For 11 crystals of space group Pc that contain oxygen, we calculated the lattice parameter b and volume per atom with r2SCAN in VASP, and the results are collected below.

| crystal | b (Å) | volume per atom (Å³) |
|---|---|---|
| ZrWO4 | 5.0537 | 11.1 |
| ZnAg2SiSO3 | 5.1853 | 14.6 |
| ZrTiO4 | 4.9598 | 11.0 |
| WMoO6 | 5.3749 | 13.5 |
| HfWO4 | 5.0431 | 10.9 |
| ZnCdSiGeO6 | 5.1166 | 9.3 |
| ScTaO4 | 5.0833 | 10.9 |
| SiGeO4 | 7.0511 | 15.4 |
| HfVO4 | 4.9110 | 10.5 |
| Na2ZnSiO4 | 5.4454 | 12.5 |
| TiWO4 | 4.8826 | 10.1 |

The lattice parameter b is largest for SiGeO4 and smallest for TiWO4, at 7.0511 Å and 4.8826 Å respectively. The volume per atom and the lattice parameter b go roughly together in this table, in that a larger volume per atom usually comes with a larger lattice parameter b. This does not hold for ZrTiO4 and ZnCdSiGeO6. The volume per atom of ZrTiO4 is larger (11.0 Å³ against 9.3 Å³), but its lattice parameter b of 4.9598 Å is smaller than the 5.1166 Å of ZnCdSiGeO6.